### Calculated change in volume per atom, distance to the site's neighbours and substitution energy of zinc-doped crystals

This table holds 8 zinc-doped crystals. The change in volume per atom, distance to the site's neighbours and substitution energy shown for each were calculated with r2SCAN in the unnamed plane-wave code.

\begin{tabular}{lrrrrr}
\hline
crystal & crystal structure & defect & change in volume (\%) & mean distance to neighbours (Å) & substitution energy (eV) \\
\hline
Ga2HgS4 & I-4 & Zn-doped, cell of 35 atoms & -1.8 & 2.3597 & -1.4 \\
Ga4In2Sb3P3 & Pmm2 & Zn-doped, cell of 24 atoms & -1.1 & 2.5769 & 0.3 \\
Cu3Pt & Cu3Au type & Zn-doped, cell of 32 atoms & -0.6 & 2.5793 & 0.1 \\
Al2In5Sb3As4 & R3m & Zn-doped, cell of 42 atoms & -0.5 & 2.6200 & 0.6 \\
AlGa3As2P2 & Cm & Zn-doped, cell of 32 atoms & -0.3 & 2.3840 & 1.3 \\
Ti2Ga & P6\_3/mmc & Zn-doped, cell of 36 atoms & 0.0 & 2.8093 & 1.0 \\
SrYCuSe3 & Cmcm & Zn-doped, cell of 36 atoms & 0.5 & 2.4540 & 0.7 \\
ThIr & Cmcm & Zn-doped, cell of 24 atoms & 0.9 & 3.0614 & 1.6 \\
\hline
\end{tabular}

A higher substitution energy tends to come with a larger change in volume per atom here, although the pattern is not strict. Compare Zn-doped AlGa3As2P2 with Zn-doped SrYCuSe3: with substitution energy values of 1.3 eV and 0.7 eV, the substitution energy of Zn-doped AlGa3As2P2 is higher. Its change in volume per atom, however, is smaller, at -0.3 % against 0.5 %. A mean change in volume per atom of -0.8 % holds for the 4 crystals that contain gallium, and one of 0.1 % for all others.

The defect energies are for neutral defects, with atoms exchanged with the pure elements.